All 17 crystals that contain potassium in the table were run with PET-OMat-S in UPET, and the columns give bulk modulus and elastic constant C44.

```
crystal              bulk modulus (GPa)  C44 (GPa)
K4BeSb2 (R-3m)                     13.0       2.09
K4SrSe2I2 (P4/mmm)                 11.2       3.17
K3BaSe2Br (P4/mmm)                 20.2       3.87
K4CdAs2 (R-3m)                     14.0       4.93
K2ReBr6 (Fm-3m)                    11.3       5.70
Rb2KAsF6 (Fm-3m)                   32.0       6.22
Cs3K3ZnSe4 (P6_3mc)                15.7       6.75
KLi6Sc (R-3m)                       9.8       7.04
KLiZrN2 (P-4m2)                    55.9       7.11
K5Cd2As3 (I4/mmm)                  20.8      13.45
Rb2KAlF6 (Fm-3m)                   38.1      13.98
KMgP (P4/nmm)                      29.5      15.31
KTiAsCl2 (P-6m2)                   33.5      16.52
K2FeAgH6 (P4/mmm)                  33.4      23.12
K2RuMoO6 (P4/mmm)                 158.4      88.13
KGdCr2O6 (P4/mmm)                 155.5      91.08
K2TiMoO6 (P4/mmm)                 149.5      96.03
```

Crystals with a higher elastic constant C44 mostly have a higher bulk modulus as well, though not in every case. An exception shows up with KLi6Sc, whose elastic constant C44 of 7.04 GPa is higher than that of K3BaSe2Br (3.87 GPa). Its bulk modulus, 9.8 GPa, is nonetheless lower than the 20.2 GPa of K3BaSe2Br. For KLi6Sc the bulk modulus is 9.8 GPa, the lowest in the set, whereas K2RuMoO6 reaches 158.4 GPa, the highest.